Point defects in crystals that contain gallium, computed outward shift of the neighbours and density of states near the Fermi level

The table lists the outward shift of the neighbours and density of states near the Fermi level of 9 point defects in crystals that contain gallium, calculated with r2SCAN in VASP 6.6.1.

```json
[
  {"crystal": "GaP", "crystal structure": "rock salt", "defect": "Ga vacancy, cell of 31 atoms", "mean outward shift of neighbours (Å)": 0.14, "DOS within 0.4 eV of the Fermi level (states/eV per atom)": 0.444},
  {"crystal": "Ga5Sb3As2", "crystal structure": "R3m", "defect": "As-on-Sb antisite (site 1 of 3), cell of 30 atoms", "mean outward shift of neighbours (Å)": -0.13, "DOS within 0.4 eV of the Fermi level (states/eV per atom)": 0.030},
  {"crystal": "CaGa2Sb2", "crystal structure": "R-3m", "defect": "Ga vacancy, cell of 34 atoms", "mean outward shift of neighbours (Å)": -0.49, "DOS within 0.4 eV of the Fermi level (states/eV per atom)": 0.196},
  {"crystal": "KGa2In2", "crystal structure": "I4/mmm", "defect": "K-on-In antisite, cell of 25 atoms", "mean outward shift of neighbours (Å)": 0.25, "DOS within 0.4 eV of the Fermi level (states/eV per atom)": 0.303},
  {"crystal": "Al2Ga2SbN3", "crystal structure": "Pm", "defect": "Sb-on-Ga antisite (next to 1 N), cell of 32 atoms", "mean outward shift of neighbours (Å)": -0.09, "DOS within 0.4 eV of the Fermi level (states/eV per atom)": 0.105},
  {"crystal": "Ti3Be2Ga", "crystal structure": "P-3m1", "defect": "Ga-on-Be antisite, cell of 36 atoms", "mean outward shift of neighbours (Å)": 0.04, "DOS within 0.4 eV of the Fermi level (states/eV per atom)": 0.661},
  {"crystal": "Mg2Ga3Ru", "crystal structure": "R-3m", "defect": "Mg vacancy, cell of 23 atoms", "mean outward shift of neighbours (Å)": -0.02, "DOS within 0.4 eV of the Fermi level (states/eV per atom)": 0.393},
  {"crystal": "GaMo2C", "crystal structure": "P6_3/mmc", "defect": "Mo-on-Ga antisite, cell of 32 atoms", "mean outward shift of neighbours (Å)": 0.01, "DOS within 0.4 eV of the Fermi level (states/eV per atom)": 0.597},
  {"crystal": "Ga2SbAs", "crystal structure": "P3m1", "defect": "Ga-on-As antisite, cell of 36 atoms", "mean outward shift of neighbours (Å)": -0.06, "DOS within 0.4 eV of the Fermi level (states/eV per atom)": 0.183}
]
```

A higher density of states near the Fermi level mostly goes with a larger outward shift of the neighbours in this table. One case against the trend: for the Mo-on-Ga antisite in GaMo2C the density of states near the Fermi level is 0.597 states/eV per atom and the outward shift of the neighbours is 0.01 Å, for the K-on-In antisite in KGa2In2 the density of states near the Fermi level is 0.303 states/eV per atom and the outward shift of the neighbours is 0.25 Å. The higher density of states near the Fermi level here comes with the smaller outward shift of the neighbours. Of all entries, the Ga-on-Be antisite in Ti3Be2Ga shows the highest density of states near the Fermi level (0.661 states/eV per atom) and the As-on-Sb antisite in Ga5Sb3As2 the lowest density of states near the Fermi level (0.030 states/eV per atom).